VASP calculations with PBE provided the maximum atomic spin moment and distance to the site's neighbours of the 6 point defects in crystals that contain tellurium in the table.

| crystal | crystal structure | defect | max. spin moment of an atom (μB) | mean distance to neighbours (Å) |
|---|---|---|---|---|
| Mo2TeSeS2 | – | 25% Fe, sheet | 1.9 | 2.445 |
| Mg3MnTe4 | P-4m2 | Sb-doped, cell of 32 atoms | 4.2 | 3.040 |
| K2MnTe2 | Ibam | 12.5% Sb | 4.2 | 2.673 |
| CoTe2 | Pnnm | 12.5% Ni | 0.0 | 2.626 |
| EuPb3Te4 | Pm-3m | 6.25% Sb | 6.5 | 3.188 |
| MnBi2Te2Se2 | – | Ge-doped, sheet, cell of 28 atoms | 4.1 | 2.670 |

In general, the maximum atomic spin moment is larger where the distance to the site's neighbours is larger. CoTe2 with 12.5% Ni and Mo2TeSeS2 with 25% Fe are one exception. CoTe2 with 12.5% Ni has the larger distance to the site's neighbours of the two, 2.626 Å compared with 2.445 Å, while its maximum atomic spin moment, 0.0 μB, is smaller than that of Mo2TeSeS2 with 25% Fe, 1.9 μB. EuPb3Te4 with 6.25% Sb has the largest distance to the site's neighbours in the table, 3.188 Å. The smallest value, 2.445 Å, belongs to Mo2TeSeS2 with 25% Fe.